# Computed volume per atom and bulk modulus for a set of crystals of space group C2/m

The table below lists the volume per atom and bulk modulus of 12 crystals of space group C2/m, as calculated with SevenNet-0+D3(BJ) in SevenNet 0.13.0.

| crystal | volume per atom (Å³) | bulk modulus (GPa) |
|---|---|---|
| BiBr3 | 34.69 | 11.52 |
| ZnCdBr4 | 27.30 | 18.90 |
| Y2Cu3BiO6 | 15.96 | 114.90 |
| Sr2HfSnO6 | 13.59 | 153.36 |
| ScInO3 | 12.79 | 136.90 |
| Sr2ZnTeO6 | 12.73 | 121.74 |
| ScGaCu2O4 | 11.97 | 140.12 |
| ScGaO3 | 11.91 | 141.95 |
| ScAlO3 | 11.33 | 149.68 |
| Sc5AlN6 | 10.68 | 221.20 |
| Sc3Al2N5 | 10.16 | 271.19 |
| HfSiGe2O8 | 9.80 | 219.42 |

- The bulk moduli range from 11.52 GPa for BiBr3 to 271.19 GPa for Sc3Al2N5.
- When the crystals are compared in pairs, the one with the higher bulk modulus usually has the smaller volume per atom.
- Compare Sr2HfSnO6 and ScGaCu2O4: the bulk modulus is higher for Sr2HfSnO6 (153.36 GPa against 140.12 GPa), whereas the volume per atom of Sr2HfSnO6 is larger (13.59 Å³ against 11.97 Å³). This does not follow the tendency.
- The mean bulk modulus is 214.02 GPa among the 3 crystals that contain aluminium and 117.65 GPa among those that do not.

The calculations do not establish that every crystal listed can be made. Some of them are purely hypothetical.